# Elastic constant C11 and maximum zone-centre phonon frequency without LO shift for crystals of space group I4/mmm

This table holds calculated elastic constant C11 and maximum zone-centre phonon frequency without LO shift of 15 crystals of space group I4/mmm. Method: PET-OMat-S, program: UPET 0.3.1.

| crystal | C11 (GPa) | max. phonon at Γ, no LO shift (cm⁻¹) |
|---|---|---|
| Hf2TiC3 | 448.29 | 700.11 |
| Ti4CN3 | 534.92 | 648.89 |
| Sc5In2N7 | 376.27 | 610.85 |
| TiNb2N3 | 446.12 | 538.69 |
| Co4NiSi10 | 259.68 | 379.71 |
| Ni2RuSi6 | 207.01 | 365.30 |
| Al2CoNi | 287.78 | 361.07 |
| Ga2Fe9Si | 264.14 | 339.24 |
| AlCu3Pt4 | 266.88 | 297.53 |
| ZrV2Co2 | 177.46 | 288.59 |
| TiMo8 | 401.45 | 269.33 |
| YScGe | 108.45 | 241.09 |
| In4Cu3 | 79.29 | 189.60 |
| AlSn2 | 40.94 | 188.00 |
| AgPdSn | 119.82 | 176.87 |

The maximum zone-centre phonon frequency without LO shift is highest for Hf2TiC3, at 700.11 cm⁻¹, and lowest for AgPdSn, at 176.87 cm⁻¹. The maximum zone-centre phonon frequency without LO shift and the elastic constant C11 tend to rise together: a higher maximum zone-centre phonon frequency without LO shift mostly comes with a higher elastic constant C11.

Compare Co4NiSi10 and TiMo8: the maximum zone-centre phonon frequency without LO shift is higher for Co4NiSi10 (379.71 cm⁻¹, against 269.33 cm⁻¹), but the elastic constant C11 is lower (259.68 GPa, against 401.45 GPa). Ni2RuSi6 is also an exception. Its maximum zone-centre phonon frequency without LO shift is higher than that of AlCu3Pt4 (365.30 cm⁻¹ against 297.53 cm⁻¹), yet its elastic constant C11 is lower (207.01 GPa against 266.88 GPa). Split by whether they contain nitrogen, the crystals give mean maximum zone-centre phonon frequency without LO shift values of 599.48 cm⁻¹ (3 crystals) and 316.37 cm⁻¹ (the rest).